### Calculated minimum direct gaps for crystals that contain carbon

We calculate the minimum direct gaps of 11 crystals that contain carbon with r2SCAN0 in VASP 6.6.1 and collect the values in the table below. The structures come from a prior relaxation with PBEsol. We obtain the mean atomic mass from the formula, not from the calculations.

```
crystal    structure  minimum direct gap (eV)  mean atomic mass (u)
TiCO4          F-43m                      6.6                    21
ZrC      zinc blende                      1.7                    52
TiC      zinc blende                      2.0                    30
HfSiC2           R3m                      3.0                    58
ZrSiC2           R3m                      2.6                    36
SiCO4         I4_1md                      8.3                    17
CuCSN         P6_3mc                      4.5                    30
HfC      zinc blende                      1.8                    95
SnC      zinc blende                      2.5                    65
TiSi3C4         P3m1                      3.2                    23
TiSiC2           R3m                      3.1                    25
```

The minimum direct gap ranges from 1.7 eV for ZrC to 8.3 eV for SiCO4. A higher mean atomic mass tends to go with a smaller minimum direct gap. HfSiC2 and TiC go against this tendency: HfSiC2 has the higher mean atomic mass (58 u against 30 u), yet its minimum direct gap is larger (3.0 eV against 2.0 eV). TiC 2.0 eV, ZrC 1.7 eV, HfC 1.8 eV: one element moves down its group, yet the minimum direct gap follows no single direction.